Calculations with PBEsol+SOC in Elk provided the density of states near the Fermi level and Fermi velocity of 11 elemental crystals, which are listed in the table below. The structures were taken from an earlier relaxation with PBEsol.

| crystal | structure | DOS within 0.2 eV of the Fermi level (states/eV per atom) | mean Fermi velocity (×10⁵ m/s) |
|---|---|---|---|
| Au | fcc | 0.30 | 12.90 |
| Cu | fcc | 0.30 | 10.82 |
| Si | I4_1/amd | 0.35 | 12.82 |
| Na | bcc | 0.45 | 10.92 |
| In | bcc | 0.46 | 15.03 |
| Sn | I4_1/amd | 0.46 | 12.73 |
| K | bcc | 0.74 | 8.36 |
| Hf | hcp | 0.83 | 3.57 |
| Pt | fcc | 1.59 | 4.05 |
| Ni | fcc | 1.63 | 2.84 |
| Sm | hcp | 7.82 | 0.55 |

Crystals with a higher Fermi velocity tend to have a lower density of states near the Fermi level. The trend does not hold for In and Cu. Although the Fermi velocity of In is higher, at 15.03 ×10⁵ m/s compared with 10.82 ×10⁵ m/s, its density of states near the Fermi level is higher: 0.46 states/eV per atom against 0.30 states/eV per atom. The highest Fermi velocity in the table belongs to In (15.03 ×10⁵ m/s), the lowest to Sm (0.55 ×10⁵ m/s).